### Refractive index, maximum zone-centre phonon frequency without LO shift, elastic constant C12 and longitudinal speed of sound for crystals that contain tantalum

We calculated the refractive index, maximum zone-centre phonon frequency without LO shift, elastic constant C12 and longitudinal speed of sound of 9 crystals that contain tantalum. The method was PBEsol, and the program was VASP 6.6.1. The results are in the table.

```
crystal                long-wavelength refractive index  max. phonon at Γ, no LO shift (cm⁻¹)  C12 (GPa)  longitudinal speed of sound (km/s)
TaNbV2O10 (P4)                                    2.369                                   986      -10.7                               5.201
YTaO4 (I4_1/amd)                                  1.988                                   920       73.2                               5.508
Rb3TaO8 (I-42m)                                   1.669                                   903       24.2                               3.309
Rb2TaNbO6 (P4/mmm)                                2.509                                   765       84.3                               7.282
NaTaN2 (R-3m)                                     2.999                                   664       83.4                               5.845
Li3TaS4 (P-43m)                                   1.747                                   456        1.4                               2.840
TaIrSi (half-Heusler)                             4.209                                   289      185.9                               5.191
TaFeSb (half-Heusler)                             4.582                                   278      111.1                               5.243
TaIrGe (half-Heusler)                             4.275                                   210      177.7                               4.834
```

The highest elastic constant C12 belonged to TaIrSi. It came to 185.9 GPa. The lowest belonged to TaNbV2O10, at -10.7 GPa. We saw a tendency in the table. Where the elastic constant C12 was higher, the refractive index was mostly higher too. An exception appeared with Rb3TaO8. Its elastic constant C12 of 24.2 GPa exceeded the -10.7 GPa of TaNbV2O10. Its refractive index of 1.669 was nonetheless lower than that of TaNbV2O10, which was 2.369. Among the crystals that contain oxygen, 4 in all, the elastic constant C12 averaged 42.8 GPa. The remaining crystals averaged 111.9 GPa.